The following table gives mean nearest-neighbour distance, effective electron mass and band gap for 16 crystals that contain oxygen. The values were obtained from RPBE calculations performed with SIESTA 5.4.2.

```
crystal            structure  mean nearest-neighbour distance (Å)  electron mass (mₑ)  band gap (eV)
KHf2BiO6                Pmm2                                2.178                 1.3           2.91
ScInO3                   R32                                2.138                 0.3           2.60
LaSc2BiO6                R32                                2.173                 0.5           1.83
GaInO3                   R32                                2.087                 0.1           1.13
SiO2                  C222_1                                1.639                 6.8           6.07
YAlO3       cubic perovskite                                2.023                 0.5           2.90
Zr2GeO6                   C2                                1.871                 0.8           4.40
Sr3ZrHf2O9              Cmmm                                2.260                 0.5           3.50
BaZrO3      cubic perovskite                                2.307                 0.5           3.06
NaTaO3                   R-3                                2.033                 2.2           4.64
Li2CO3                  C2/m                                1.587                 2.0           4.46
Mg2HfTiO6             P4/mmm                                2.129                 0.3           1.18
WSnO5                     Pm                                1.927                 0.7           0.80
CsScWMoO8               P3m1                                1.962                 1.3           3.62
TaNbTl6O8               Amm2                                2.242                 0.6           1.27
Cs2TaNbO6             P4/mmm                                2.254                 0.4           1.26
```

In terms of effective electron mass, SiO2 (6.8 mₑ) and GaInO3 (0.1 mₑ) mark the two ends of the range. As a rule, though not without exception, the crystals with a larger band gap also show a larger effective electron mass. ScInO3 and WSnO5 run against this tendency. The band gap of ScInO3 is larger (2.60 eV against 0.80 eV), yet its effective electron mass is smaller (0.3 mₑ against 0.7 mₑ).